The table below lists the elastic constant C33, formation energy and elastic constant C44 of 12 crystals of four elements, calculated with PET-MAD-S 1.6 in UPET.

| crystal | C33 (GPa) | formation energy (eV/atom) | C44 (GPa) |
|---|---|---|---|
| Mg6TeSe2S3 (P3m1) | 75.34 | −1.48 | 16 |
| ScAl2B3N6 (P31m) | 601.60 | −1.02 | 18 |
| Zn2Cd2HgSe5 (P3m1) | 98.11 | −0.68 | 16 |
| Ca2SnPCl3 (P4/mmm) | 107.60 | −1.76 | 11 |
| TiNbPtRu (P4mm) | 273.13 | −0.64 | 72 |
| Al5GaP2N4 (P3m1) | 294.94 | −0.97 | 72 |
| Rb4NbGaF12 (P-3m1) | 24.46 | −3.22 | 8 |
| MgScS2I (I-4m2) | 96.44 | −1.60 | 17 |
| AlGaAg2Te4 (P3m1) | 78.06 | −0.29 | 8 |
| Sc2AlGaP4 (P4/mmm) | 182.57 | −0.85 | 33 |
| BaSrLi2Br6 (P4/mmm) | 56.64 | −2.16 | 18 |
| TaWMoN3 (P3m1) | 557.46 | −0.63 | 56 |

Values of the elastic constant C33 extend from 601.60 GPa in the case of ScAl2B3N6 to 24.46 GPa in the case of Rb4NbGaF12. There is a general tendency for the elastic constant C44 to be higher when the elastic constant C33 is higher. Compared with BaSrLi2Br6, Ca2SnPCl3 has a higher elastic constant C33 (107.60 GPa versus 56.64 GPa) but a lower elastic constant C44 (11 GPa versus 18 GPa), contrary to the general pattern. The comparison of ScAl2B3N6 with TiNbPtRu also runs against the tendency. With an elastic constant C33 of 601.60 GPa, compared with 273.13 GPa for TiNbPtRu, ScAl2B3N6 has the higher elastic constant C33 of the two, but its elastic constant C44 is lower: 18 GPa against 72 GPa. Averaged over the 3 crystals that contain nitrogen, the elastic constant C33 is 484.67 GPa. The remaining crystals give a mean of 110.26 GPa.